### Crystals of space group P-3m1: density and volume per atom

Below are 12 crystals of space group P-3m1 with their density and volume per atom. All values were calculated with PBE using the unnamed code.

```
crystal   density (g/cm³)  volume per atom (Å³)
Bi2Te3                7.0                 37.86
Bi6Te                 9.3                 35.11
Nb2MoTe6              6.7                 28.75
Au3Cl2                9.0                 24.49
Ta2Sn3               10.0                 23.79
Ca3Sn3N2              4.6                 22.59
BeSn2                 6.3                 21.52
SnC4                  2.9                 19.07
W3N2                 12.1                 15.88
BP2                   2.7                 14.67
Ru3N2                 9.9                 11.13
Ti2WN3                9.1                  9.78
```

The largest volume per atom belongs to Bi2Te3 and the smallest volume per atom to Ti2WN3. The data show no evident relation between the density and the volume per atom. Density (g/cm³) = 1.6605 × mean atomic mass (u) / volume per atom (Å³). Ta2Sn3 and Ru3N2 have nearly the same density (10.0 g/cm³ and 9.9 g/cm³) but clearly different volume per atom: 23.79 Å³ against 11.13 Å³. Crystals that contain tellurium (3 in the table) average 33.91 Å³ in volume per atom, and the rest 18.10 Å³.